**Films that contain lithium: band gap, surface energy and ionisation energy**

Below are band gap, surface energy and ionisation energy of 12 films that contain lithium, calculated with PBE using VASP.

```
crystal           crystal structure    film  band gap (eV)  surface energy (J/m²)  ionisation energy (eV)
LiNbO2(11-20)              P6_3/mmc   7.3 Å           0.38                   2.12                   3.058
Li3YBi2(10-10)                P-3m1   8.1 Å           0.24                   0.77                   3.554
LiZnN(110)             half-Heusler   8.7 Å           0.55                   1.02                   3.896
Li2O(111)              antifluorite  16.0 Å           2.96                   0.53                   3.939
LiH(110)                  rock salt   8.5 Å           3.20                   0.72                   4.414
Li2S(111)              antifluorite  13.2 Å           3.60                   0.33                   4.663
LiSi2N3(110)                 Cmc2_1   9.2 Å           3.60                   1.63                   5.511
LiPbIO(010)                    C2/m   6.1 Å           2.85                   0.18                   5.646
Cs2LiCl3(110)                  Cmcm   4.2 Å           4.48                   0.12                   5.885
Li2ICl(11-20)                  R-3m   8.0 Å           3.94                   0.08                   6.023
LiAgF2(110)                   I-42d   7.3 Å           2.11                   0.28                   6.291
Li2TaNbO6(11-20)                R-3   5.2 Å           3.62                   0.68                   6.645
```

A higher ionisation energy usually goes with a lower surface energy. Li2TaNbO6(11-20) and LiPbIO(010) go against this: Li2TaNbO6(11-20) has the higher ionisation energy (6.645 eV vs 5.646 eV), yet its surface energy is higher (0.68 J/m² vs 0.18 J/m²). Li2O(111) and LiSi2N3(110) go against the trend too. The ionisation energy is higher for LiSi2N3(110) (5.511 eV against 3.939 eV), but the surface energy of LiSi2N3(110) is higher (1.63 J/m² against 0.53 J/m²). The highest surface energy belongs to LiNbO2(11-20) (2.12 J/m²) and the lowest to Li2ICl(11-20) (0.08 J/m²).